Films that contain germanium and their calculated surface energy and mean nearest-neighbour distance

Calculations with PET-MAD-S 1.6, carried out in UPET 0.3.1, provide the surface energy and mean nearest-neighbour distance of the 18 films that contain germanium listed in the table below.

```
crystal             crystal structure    film  surface energy (J/m²)  mean nearest-neighbour distance (Å)
GeAs(100)                        I4mm  16.8 Å                    0.6                                2.494
Pd2Pt4Ge3(010)                   Amm2  11.6 Å                    1.4                                2.491
MoSiGe(010)                      Fdd2   6.6 Å                    1.7                                2.554
LiSiGe(11-20)                     R3m   7.7 Å                    0.8                                2.467
Ba2Ge(010)                       Pnma   5.5 Å                    0.3                                3.248
VW2Si4Ge2(010)                   Fmmm   8.0 Å                    1.8                                2.520
Si3Ge3Sn2C2(11-20)                R3m   3.7 Å                    0.6                                2.110
GeSnTeSe(11-20)                   R3m   8.5 Å                    0.3                                2.715
SiGe2C(11-20)                    P3m1   5.2 Å                    0.9                                2.079
Si2GeN4(010)                   P2_1/m   7.4 Å                    2.7                                1.700
Si3Ge3SnC(010)                     Cm   3.8 Å                    1.0                                2.115
TaGe2(001)                       Fddd  11.1 Å                    1.6                                2.616
PtGe(001)                        Pnma   9.1 Å                    1.1                                2.510
MgGeN2(11-20)                     R3m   9.6 Å                    1.3                                1.851
TiCuGe(100)                      Cmcm   7.5 Å                    1.9                                2.488
ZrTiSi3Ge(100)                     C2   8.6 Å                    1.5                                2.519
HfGeO4(001)                      P2/c   4.9 Å                    1.3                                1.893
GePbC(11-20)                    P-3m1   3.9 Å                    0.9                                1.965
```

The mean surface energy is 0.6 J/m² for the 3 crystals that contain tin and 1.3 J/m² for those that do not. No clear connection between the surface energy and the mean nearest-neighbour distance can be discerned in these data.